**Computed distance to the site's neighbours and change in volume per atom for point defects in crystals that contain aluminium**

We calculated the distance to the site's neighbours and change in volume per atom of 14 point defects in crystals that contain aluminium with PET-OMAD-S in UPET. The results are collected in the table.

<table>
<tr><th>crystal</th><th>crystal structure</th><th>defect</th><th>mean distance to neighbours (Å)</th><th>change in volume (%)</th></tr>
<tr><td>Al3SbAs2</td><td>P3m1</td><td>P-doped, cell of 24 atoms</td><td>2.39</td><td>-3.109</td></tr>
<tr><td>Al3InSb4</td><td>P-43m</td><td>6.25% Ge</td><td>2.50</td><td>-1.061</td></tr>
<tr><td>LaAlO3</td><td>R-3c</td><td>Lu-doped, cell of 40 atoms</td><td>2.66</td><td>-0.602</td></tr>
<tr><td>AlGaInAs3</td><td>P3m1</td><td>25% Zn</td><td>2.46</td><td>-0.336</td></tr>
<tr><td>TiAl</td><td>Pmmm</td><td>Ga-doped, cell of 24 atoms</td><td>2.84</td><td>-0.226</td></tr>
<tr><td>Y2Sc2AlN5</td><td>R3m</td><td>Ca-doped, cell of 30 atoms</td><td>2.41</td><td>-0.075</td></tr>
<tr><td>Al3Co</td><td>Cu3Au type</td><td>11.1% Ni</td><td>2.68</td><td>0.301</td></tr>
<tr><td>AlGa5N6</td><td>P3m1</td><td>5.56% O</td><td>2.03</td><td>0.368</td></tr>
<tr><td>InAlSb2</td><td>R3m</td><td>Cd-doped, cell of 28 atoms</td><td>2.79</td><td>0.868</td></tr>
<tr><td>Al7As5P2</td><td>R3m</td><td>Mg-doped, cell of 42 atoms</td><td>2.54</td><td>0.996</td></tr>
<tr><td>Al2In4PN5</td><td>Cm</td><td>Ge-doped, cell of 24 atoms</td><td>1.96</td><td>1.017</td></tr>
<tr><td>Ti2NbAl9</td><td>C2/m</td><td>Sn-doped, cell of 36 atoms</td><td>2.87</td><td>1.019</td></tr>
<tr><td>Ti5Al2C3</td><td>R-3m</td><td>16.7% B</td><td>2.19</td><td>1.214</td></tr>
<tr><td>GaAlAs2</td><td>R3m</td><td>In-doped, cell of 28 atoms</td><td>2.60</td><td>1.510</td></tr>
</table>

Of the crystals listed, In-doped GaAlAs2 has the largest change in volume per atom (1.510 %) and P-doped Al3SbAs2 the smallest (-3.109 %). A plot of the change in volume per atom against the distance to the site's neighbours would show no clear trend for this set. For P-doped Al3SbAs2 and Ca-doped Y2Sc2AlN5, the distance to the site's neighbours is 2.39 Å and 2.41 Å, nearly the same, whereas the change in volume per atom is -3.109 % and -0.075 %.